The table lists the maximum atomic spin moment and maximum gap near the Fermi level of 9 point defects in crystals that contain barium, calculated with r2SCAN in VASP 6.6.1. All structures had first been relaxed, using PBE.

| crystal | crystal structure | defect | max. spin moment of an atom (μB) | max. gap near the Fermi level (eV) |
|---|---|---|---|---|
| BaZrO3 | R-3m | 14.3% Bi, −2% biaxial strain in the (111) plane | 0.166 | 1.765 |
| Ba3ZrSnO7 | I4mm | Ba vacancy (site 1 of 3), cell of 23 atoms | 0.268 | 3.084 |
| BaTiO3 | R3m | Ti vacancy, +1.2% biaxial strain in the (0001) plane, cell of 34 atoms | 0.311 | 2.835 |
| Ba2ZrHfO6 | P4/mmm | P-doped, cell of 30 atoms | 0.335 | 1.712 |
| BaI2 | P-62m | 16.7% Se | 0.377 | 1.981 |
| BaMgCl2F2 | Cm | Se-doped, cell of 24 atoms | 0.456 | 3.451 |
| Ba2ZrTiO6 | P4mm | 16.7% N | 0.549 | 0.631 |
| BaSrTi2O6 | R3m | Ti vacancy (site 1 of 2), cell of 29 atoms | 0.803 | 1.784 |
| Ba2TiSnO6 | Fm-3m | Ti-on-Ba antisite, cell of 30 atoms | 1.143 | 2.681 |

Across this table, maximum atomic spin moment and maximum gap near the Fermi level are not clearly related. The maximum atomic spin moment ranges from 0.166 μB for BaZrO3 with 14.3% Bi to 1.143 μB for the Ti-on-Ba antisite in Ba2TiSnO6.